# Defect formation energy, maximum shift of a host atom and outward shift of the neighbours for a set of tellurium vacancies

This section reports the defect formation energy, maximum shift of a host atom and outward shift of the neighbours of 12 tellurium vacancies. The values were computed at the PET-MAD-S 1.6+D3(BJ) level using UPET.

| crystal | crystal structure | defect | defect formation energy (eV) | max. shift of a host atom (Å) | mean outward shift of neighbours (Å) |
|---|---|---|---|---|---|
| Sb2TeSe2 | R-3m | Te vacancy, cell of 34 atoms | 1.4 | 0.3 | −0.03 |
| BiSbTe2Se | R3m | Te vacancy (next to 3 Bi), cell of 34 atoms | 1.8 | 0.3 | −0.25 |
| BiSb3Te5Se | R3m | Te vacancy (site 4 of 5), cell of 29 atoms | 1.9 | 0.3 | −0.18 |
| BiSb3Te4Se2 | R3m | Te vacancy (site 4 of 4), cell of 29 atoms | 1.8 | 0.3 | −0.20 |
| Sb4Te3Se3 | C2/m | Te vacancy (6-fold site), cell of 29 atoms | 1.7 | 0.3 | −0.11 |
| BiSbTe3 | Cm | Te vacancy (site 9 of 9), cell of 29 atoms | 1.7 | 0.4 | −0.15 |
| BiSb3Te6 | Cm | Te vacancy (site 4 of 6), cell of 29 atoms | 1.7 | 0.5 | −0.11 |
| Bi2Sb4Te9 | Cm | Te vacancy (site 6 of 9), cell of 29 atoms | 1.8 | 0.7 | −0.15 |
| Zn2BeTeS2 | Imm2 | Te vacancy, cell of 29 atoms | 2.6 | 0.8 | −0.18 |
| Zn2TeSe | P3m1 | Te vacancy, cell of 35 atoms | 3.0 | 0.8 | −0.39 |
| Zn5CdTe6 | Cm | Te vacancy (site 1 of 6), cell of 23 atoms | 3.6 | 1.1 | −0.09 |
| ZnHg4Te5 | R3m | Te vacancy (site 4 of 5), cell of 29 atoms | 2.2 | 2.4 | −0.14 |

The defect formation energy ranges from 1.4 eV for the Te vacancy in Sb2TeSe2 to 3.6 eV for the Te vacancy in Zn5CdTe6. Crystals with a larger maximum shift of a host atom tend to have a higher defect formation energy as well.

The tendency does not hold for the Te vacancy in BiSb3Te6 and the Te vacancy in BiSb3Te5Se. Of the two, the Te vacancy in BiSb3Te6 has the larger maximum shift of a host atom, at 0.5 Å compared with 0.3 Å. Its defect formation energy, however, is lower: 1.7 eV compared with 1.9 eV. The Te vacancy in BiSbTe3 and the Te vacancy in BiSbTe2Se form a second exception. The Te vacancy in BiSbTe3 has the larger maximum shift of a host atom of the two, at 0.4 Å against 0.3 Å. Its defect formation energy, however, is lower than that of the Te vacancy in BiSbTe2Se, at 1.7 eV against 1.8 eV. A mean defect formation energy of 2.9 eV is found for the 4 crystals that contain zinc. The rest of the table gives a mean of 1.7 eV.

All defects are taken as neutral. The energies are given for atoms exchanged with the pure elements.